# Crystals that contain germanium and their calculated band gap and formation energy

This brief covers 10 crystals that contain germanium. Their band gap and formation energy, as listed in the table, were calculated with PBEsol in VASP.

\begin{tabular}{lrrr}
\hline
crystal & structure & band gap (eV) & formation energy (eV/atom) \\
\hline
SiGeSn2O8 & P3m1 & 1.78 & -1.6317 \\
ZrTi2TaSi4Ge4 & C222 & 0.00 & -0.5454 \\
Si5GeC4 & R3m & 0.00 & -0.0231 \\
ZrWGe2O8 & Cmm2 & 0.00 & -2.1588 \\
ZrHfGeSnO8 & I-4 & 3.42 & -2.6756 \\
Hf3GeO8 & Immm & 2.24 & -3.1200 \\
GeSnTeSe & R3m & 0.23 & -0.2619 \\
YNb3Mn3Ge6 & P6mm & 0.00 & -0.3684 \\
HfGeSn2O8 & P-4m2 & 2.82 & -1.8627 \\
GeC & P3m1 & 0.00 & 0.7813 \\
\hline
\end{tabular}

A mean band gap of 2.83 eV is found for the 3 entries that contain hafnium, as against 0.29 eV for the others. Formation energy and band gap broadly run against each other in this set, with a higher formation energy usually matched by a smaller band gap. The tendency does not hold for GeSnTeSe and ZrWGe2O8. Although GeSnTeSe has a higher formation energy (−0.2619 eV/atom, against −2.1588 eV/atom for ZrWGe2O8), its band gap of 0.23 eV is larger than the 0.00 eV of ZrWGe2O8.